## Calculated lattice parameter b and volume per atom for crystals of space group P2/m that contain carbon

I calculated the lattice parameter b and volume per atom of 11 crystals of space group P2/m that contain carbon with PBE in GPAW, and the results are in the table below.

| crystal | b (Å) | volume per atom (Å³) |
|---|---|---|
| Li3HgB4C4 | 2.758 | 9.6 |
| Li3CuB4C4 | 2.765 | 8.1 |
| Li3AgB4C4 | 2.770 | 8.4 |
| Li3AuB4C4 | 2.785 | 8.7 |
| Ti8Al4CN3 | 3.015 | 13.4 |
| HfTi2MoC4 | 3.124 | 10.8 |
| ZrTi2MoC4 | 3.131 | 10.9 |
| TiTaNb2C4 | 3.143 | 11.0 |
| HfTaC2 | 3.225 | 11.8 |
| CaGa2C2 | 3.299 | 15.3 |
| Si3C | 3.413 | 15.2 |

Crystals with a larger lattice parameter b mostly have a larger volume per atom as well. This does not hold for Li3AgB4C4 and Li3HgB4C4. Although Li3AgB4C4 has a larger lattice parameter b, 2.770 Å against 2.758 Å, its volume per atom of 8.4 Å³ is smaller than the 9.6 Å³ of Li3HgB4C4. The lattice parameter b rises steadily along the series Li3CuB4C4 2.765 Å, Li3AgB4C4 2.770 Å, Li3AuB4C4 2.785 Å, in which one element descends its group of the periodic table. Of all the crystals here, Si3C has the largest lattice parameter b (3.413 Å), while Li3HgB4C4 has the smallest (2.758 Å). For the 4 crystals that contain boron, the average lattice parameter b is 2.769 Å. For all the others it is 3.193 Å.